Below, the table shows the distance to the site's neighbours and gap between filled and empty levels of 11 point defects in crystals that contain indium, as we calculate them with HSE06 in the unnamed plane-wave code.

```
crystal      crystal structure                      defect  mean distance to neighbours (Å)  gap between filled and empty levels (eV)
In2Ge2O7                  C2/m                    16.7% Si                             1.64                                     4.019
In2CdO4                 spinel  Ga-doped, cell of 56 atoms                             2.03                                     2.540
CrIn2TeO8                 Cmmm   N-doped, cell of 24 atoms                             1.65                                     2.228
Ba2In2O5                  Ima2   S-doped, cell of 36 atoms                             2.43                                     2.115
In2O3                     R-3c  Li-doped, cell of 30 atoms                             2.22                                     0.929
InAs                  wurtzite                    4.17% Si                             2.57                                     0.000
GaInCuAgTe4                I-4                    12.5% Hg                             2.80                                     0.000
InGeTe3                      –              4.17% P, sheet                             2.30                                     0.000
InCuTe2                  I-42d  Br-doped, cell of 32 atoms                             2.93                                     0.000
GaInTe2                 I4/mcm   P-doped, cell of 32 atoms                             2.37                                     0.000
InSb                  wurtzite  Te-doped, cell of 36 atoms                             2.95                                     0.000
```

At 2.95 Å, the distance to the site's neighbours of Te-doped InSb is the largest distance to the site's neighbours in the table. The smallest distance to the site's neighbours belongs to In2Ge2O7 with 16.7% Si, with 1.64 Å. Crystals with a larger gap between filled and empty levels tend to have a smaller distance to the site's neighbours. The trend breaks for S-doped Ba2In2O5 and InGeTe3 with 4.17% P. Although the gap between filled and empty levels of S-doped Ba2In2O5 is larger (2.115 eV, compared with 0.000 eV for InGeTe3 with 4.17% P), the distance to the site's neighbours of S-doped Ba2In2O5 is larger (2.43 Å, compared with 2.30 Å). The 5 crystals that contain oxygen have a mean distance to the site's neighbours of 1.99 Å, while the others average 2.65 Å.